### Band gap, electron affinity and ionisation energy for a set of films that contain oxygen

This table gives the band gap, electron affinity and ionisation energy of 12 films that contain oxygen. The figures were calculated, using rSCAN within VASP. Structural relaxation was carried out earlier with PBE and not repeated for these calculations.

```
crystal        crystal structure    film  band gap (eV)  electron affinity (eV)  ionisation energy (eV)
ZrO2(001)                 P2_1/c   8.0 Å            4.3                    3.18                   7.513
SrSnO3(001)                 Pnma  11.6 Å            1.6                    4.61                   6.247
LiBO2(110)                 I-42d   8.9 Å            6.3                    0.66                   6.923
LiO(11-20)              P6_3/mmc   7.9 Å            2.4                    2.54                   4.901
SiGeO4(100)                 Cmmm   6.1 Å            3.7                    4.98                   8.675
TaAlO4(110)               I4_1md   9.2 Å            3.5                    4.92                   8.412
ZnBeO2(11-20)               P3m1   8.9 Å            2.9                    3.39                   6.266
PrClO(100)                P4/nmm   4.0 Å            1.1                    4.25                   5.315
HfO2(010)                 Pca2_1  15.2 Å            4.0                    3.46                   7.454
BaWO4(001)                I4_1/a   9.7 Å            4.8                    2.51                   7.332
Y2O3(010)                   Pbcn   5.8 Å            3.1                    2.54                   5.684
MgZnO2(11-20)               R-3m   9.1 Å            1.5                    3.59                   5.130
```

The highest ionisation energy in the table belongs to SiGeO4(100), at 8.675 eV, and the lowest to LiO(11-20), at 4.901 eV. There is a tendency, rather than a strict rule, for a higher ionisation energy to accompany a larger band gap.

The trend does not hold for SiGeO4(100) and LiBO2(110). Although the ionisation energy of SiGeO4(100) is higher (8.675 eV against 6.923 eV), its band gap of 3.7 eV is smaller than the 6.3 eV of LiBO2(110). A further exception is TaAlO4(110), which has a higher ionisation energy than BaWO4(001) (8.412 eV compared with 7.332 eV) but a smaller band gap (3.5 eV compared with 4.8 eV).